Calculations with PBEsol in SIESTA were carried out for 6 crystals that contain indium. The table gives the resulting band gaps. The crystal structures used in these calculations had previously been relaxed with PBE. The mean atomic mass listed in the table is not a result of the calculations but follows directly from the chemical formula. Band gaps calculated with PBEsol are usually smaller than measured ones.

```
crystal          band gap (eV)  mean atomic mass (u)
ScInN2 (R-3m)             0.96                  46.9
GaInAs2 (C2/m)            0.00                  83.6
GaInSb2 (C2/m)            0.00                 107.0
GaInP2 (C2/m)             0.00                  61.6
ScInN2 (C2/m)             1.41                  46.9
AlIn2As3 (Imm2)           0.20                  80.2
```

Averaged over the 3 crystals that contain gallium, the band gap is 0.00 eV. For the others, the average is 0.86 eV. Crystals with a higher mean atomic mass tend to have a smaller band gap, although the relation is not strict. Not every pair follows the trend, however. AlIn2As3 has a higher mean atomic mass than GaInP2, with 80.2 u compared with 61.6 u, but its band gap of 0.20 eV is larger than the 0.00 eV of GaInP2.